### Results for point defects in crystals that contain oxygen: maximum atomic spin moment and gap between filled and empty levels

Entries: 16 point defects in crystals that contain oxygen. Columns: maximum atomic spin moment and gap between filled and empty levels, as calculated with mBJ in VASP. Before these runs, all structures were relaxed using PBEsol.

```
crystal,crystal structure,defect,max. spin moment of an atom (μB),gap between filled and empty levels (eV)
MgSiO3,C2/m,"Mg vacancy, cell of 29 atoms",0.694,0.0
LiAlO2,R-3m,"P-doped, −0.75% biaxial strain in the (0001) plane, cell of 28 atoms",0.408,0.0
Sr2NiWO6,I4/m,"V-doped, cell of 40 atoms",1.670,0.0
SiO2,rutile,"Si vacancy, cell of 47 atoms",0.650,0.0
ZrHf3O8,I-42m,"Li interstitial, cell of 25 atoms",0.266,0.5
Zr3HfO8,I-42m,"Ta-doped, cell of 24 atoms",0.789,0.6
AlGaO3,R32,12.5% Ge,0.459,0.7
Fe3PO7,R3m,14.3% F,4.120,0.9
ZrO2,P4_2/nmc,"Nb-doped, cell of 24 atoms",0.900,0.9
SnSiO4,P-42_1m,"Si vacancy, cell of 23 atoms",0.760,0.9
BaSrTi2O6,I4mm,8.33% N,0.576,1.5
K3BiO3,P2_13,"Pb-doped, cell of 28 atoms",0.256,1.7
Zr3GeO8,I-42m,"Zr vacancy (4-fold site), cell of 23 atoms",0.765,2.7
ZrHfO4,P2_1,12.5% N,0.566,3.0
MgO,rock salt,"H interstitial, cell of 55 atoms",0.402,3.4
Ga3InO6,Cm,16.7% N,0.621,3.5
```

With almost equal maximum atomic spin moment, 0.408 μB for P-doped LiAlO2 and 0.402 μB for the H interstitial in MgO, the two still differ clearly in gap between filled and empty levels, at 0.0 eV and 3.4 eV. This table shows no consistent relation between the maximum atomic spin moment and the gap between filled and empty levels. Mean gap between filled and empty levels: 0.3 eV for the 3 crystals that contain silicon, 1.5 eV for the rest.